# A table of maximum zone-centre phonon frequency without LO shift and volume per atom for crystals of two elements

The table below gives the maximum zone-centre phonon frequency without LO shift and volume per atom for 8 crystals of two elements. All numbers come from TPSS calculations run in VASP.

| crystal | max. phonon at Γ, no LO shift (cm⁻¹) | volume per atom (Å³) |
|---|---|---|
| GeO2 (rutile) | 820.21 | 9.7 |
| TiN (rock salt) | 542.23 | 9.6 |
| ZrN (rock salt) | 496.44 | 12.1 |
| HfC (rock salt) | 440.22 | 12.5 |
| AlNi (CsCl type) | 309.74 | 11.8 |
| InAs (zinc blende) | 200.31 | 29.3 |
| LaBi (rock salt) | 106.95 | 36.5 |
| PbS (rock salt) | 80.17 | 26.7 |

The table spans values of the volume per atom from 9.6 Å³ to 36.5 Å³. The top value is found for LaBi. The bottom value is found for TiN. In most cases, a higher maximum zone-centre phonon frequency without LO shift goes with a smaller volume per atom. The trend does not hold for GeO2 and TiN. GeO2 has a maximum zone-centre phonon frequency without LO shift of 820.21 cm⁻¹, while TiN has 542.23 cm⁻¹. However, GeO2 has a volume per atom of 9.7 Å³, which is larger than the 9.6 Å³ of TiN.